**Distance to the site's neighbours, maximum gap near the Fermi level and change in volume per atom across strontium-doped crystals**

This entry collects distance to the site's neighbours, maximum gap near the Fermi level and change in volume per atom of 10 strontium-doped crystals. We calculated everything with r2SCAN, using VASP 6.6.1.

```
crystal     crystal structure                      defect  mean distance to neighbours (Å)  max. gap near the Fermi level (eV)  change in volume (%)
MgO                 rock salt  Sr-doped, cell of 54 atoms                            2.299                                 5.4                  3.61
InGaZnO4                  R3m  Sr-doped, cell of 28 atoms                            2.429                                 1.9                  2.90
LaY2AlO6                   R3  Sr-doped, cell of 30 atoms                            2.498                                 4.5                  0.66
BaO2                   I4/mmm  Sr-doped, cell of 24 atoms                            2.692                                 2.8                 -1.83
RbCdF3       cubic perovskite  Sr-doped, cell of 40 atoms                            2.862                                 3.8                  0.58
CdS                 rock salt  Sr-doped, cell of 32 atoms                            2.881                                 0.7                  2.12
NaYS2                    R-3m  Sr-doped, cell of 28 atoms                            2.927                                 2.6                  0.87
K2PdCl4                P4/mmm  Sr-doped, cell of 28 atoms                            3.046                                 2.0                 -2.25
K4HgP2                   R-3m  Sr-doped, cell of 28 atoms                            3.624                                 1.2                 -1.43
Rb2KAu3Sb2               R-3m  Sr-doped, cell of 32 atoms                            4.021                                 0.5                  0.07
```

In most cases the crystal with the larger distance to the site's neighbours has the smaller maximum gap near the Fermi level. Not every pair follows it. For Sr-doped RbCdF3 the distance to the site's neighbours is 2.862 Å and for Sr-doped InGaZnO4 it is 2.429 Å, but the maximum gap near the Fermi level of Sr-doped RbCdF3 (3.8 eV) is larger than that of Sr-doped InGaZnO4 (1.9 eV). Sr-doped RbCdF3 and Sr-doped CdS sit side by side in distance to the site's neighbours, at 2.862 Å and 2.881 Å, but come apart in maximum gap near the Fermi level, at 3.8 eV and 0.7 eV.